Below are the gap between filled and empty levels and maximum atomic spin moment of 13 point defects in crystals that contain copper. These were computed, not measured. We used r2SCAN as run in the unnamed plane-wave code. The geometries came from an earlier relaxation with PBEsol.

```json
[
  {"crystal": "AlIn2Cu3O6", "crystal structure": "C2/m", "defect": "Zn-doped, cell of 36 atoms", "gap between filled and empty levels (eV)": 0.000, "max. spin moment of an atom (μB)": 0.1},
  {"crystal": "SrCu2S2", "crystal structure": "I4/mmm", "defect": "H interstitial, cell of 46 atoms", "gap between filled and empty levels (eV)": 0.185, "max. spin moment of an atom (μB)": 0.2},
  {"crystal": "AlGaCu2O4", "crystal structure": "C2/m", "defect": "Cu vacancy, +2.4% biaxial strain in the (10-10) plane, cell of 31 atoms", "gap between filled and empty levels (eV)": 0.000, "max. spin moment of an atom (μB)": 0.2},
  {"crystal": "AlInCu2O4", "crystal structure": "C2/m", "defect": "H interstitial, −0.5% biaxial strain in the (001) plane, cell of 33 atoms", "gap between filled and empty levels (eV)": 0.362, "max. spin moment of an atom (μB)": 0.2},
  {"crystal": "ScIn2Cu3O6", "crystal structure": "C2/m", "defect": "In vacancy, cell of 35 atoms", "gap between filled and empty levels (eV)": 0.000, "max. spin moment of an atom (μB)": 0.3},
  {"crystal": "Zn2CuAs2O8", "crystal structure": "P-1", "defect": "Sn-doped, cell of 26 atoms", "gap between filled and empty levels (eV)": 0.039, "max. spin moment of an atom (μB)": 0.6},
  {"crystal": "Ti2AlCuO6", "crystal structure": "R3", "defect": "Al vacancy, cell of 39 atoms", "gap between filled and empty levels (eV)": 0.027, "max. spin moment of an atom (μB)": 0.6},
  {"crystal": "Na2Cu2TeO6", "crystal structure": "C2/m", "defect": "Ta-doped, cell of 44 atoms", "gap between filled and empty levels (eV)": 0.467, "max. spin moment of an atom (μB)": 0.6},
  {"crystal": "LiAl10CuO16", "crystal structure": "P2/m", "defect": "F interstitial, cell of 29 atoms", "gap between filled and empty levels (eV)": 0.649, "max. spin moment of an atom (μB)": 0.7},
  {"crystal": "InCuSe2", "crystal structure": "I-42d", "defect": "Ti-doped, cell of 32 atoms", "gap between filled and empty levels (eV)": 0.000, "max. spin moment of an atom (μB)": 0.8},
  {"crystal": "ScInCu2O4", "crystal structure": "P-3m1", "defect": "Cu-on-In antisite, −1% biaxial strain in the (0001) plane, cell of 32 atoms", "gap between filled and empty levels (eV)": 0.092, "max. spin moment of an atom (μB)": 0.9},
  {"crystal": "Cu2O", "crystal structure": "Pn-3m", "defect": "Mn-doped, cell of 24 atoms", "gap between filled and empty levels (eV)": 0.000, "max. spin moment of an atom (μB)": 3.4},
  {"crystal": "Ti2FeCuO6", "crystal structure": "R3", "defect": "Ti vacancy (site 1 of 2), cell of 39 atoms", "gap between filled and empty levels (eV)": 0.000, "max. spin moment of an atom (μB)": 3.9}
]
```

No clear pattern connected gap between filled and empty levels with maximum atomic spin moment among these crystals.